Here we have 11 point defects in crystals that contain lanthanum, and for each one the table lists the distance to the site's neighbours and change in volume per atom, all calculated with MACE-MPA-0 in MACE.

\begin{tabular}{lrrrr}
\hline
crystal & crystal structure & defect & mean distance to neighbours (Å) & change in volume (\%) \\
\hline
La2CuO4 & I4/mmm & Se-doped, cell of 35 atoms & 2.758 & 3.56 \\
KLaTi2O6 & Amm2 & N-doped, cell of 30 atoms & 1.890 & 0.02 \\
LaVO4 & I4\_1/amd & 12.5\% W & 1.813 & 0.82 \\
LaNi5 & P6/mmm & 25\% Y & 3.059 & -1.26 \\
LaScSi2O7 & C2 & 7.14\% N & 1.684 & 0.98 \\
LaSbO4 & Pbcn & Ta-doped, cell of 48 atoms & 2.017 & -0.12 \\
Ba2LaNbO6 & C2/m & 25\% Sn & 2.111 & 0.42 \\
LaSO & Cmce & 8.33\% Cl & 2.970 & 0.55 \\
LaTiSi2 & Pmc2\_1 & 12.5\% Nb & 2.682 & -0.03 \\
LaNi2As2 & P4/nmm & Zn-doped, cell of 30 atoms & 2.560 & 1.15 \\
La2Al7Cu & P4mm & 25\% Ba & 3.484 & 2.87 \\
\hline
\end{tabular}

As for distance to the site's neighbours and change in volume per atom, I can't see a clear link between them in these numbers.